## Table of band gaps for crystals that contain potassium

The table lists the band gaps of 7 crystals that contain potassium, calculated with PBE in CP2K. All calculations start from structures previously relaxed with PBEsol. The mean atomic mass follows directly from the composition and is not a calculated quantity.

```
crystal            band gap (eV)  mean atomic mass (u)
KVCuN2 (P-4m2)               0.0                    36
KLaTi2O6 (Amm2)              1.8                    37
KLaHfTiO6 (F-43m)            2.3                    50
K2NbBiO6 (Pmm2)              0.0                    48
KLaMg2O4 (P4/mmm)            1.1                    36
KLaHfPbO6 (F-43m)            2.7                    66
KLaHfSnO6 (F-43m)            3.7                    57
```

The band gap follows the mean atomic mass in most cases: a higher mean atomic mass, a larger band gap. K2NbBiO6 has a higher mean atomic mass than KLaMg2O4, 48 u against 36 u, but a smaller band gap, 0.0 eV against 1.1 eV. This runs against the trend. Of the entries, 3 contain hafnium. Their mean band gap is 2.9 eV, compared with 0.7 eV for the remainder. Compared with measurement, PBE band gaps are usually too small.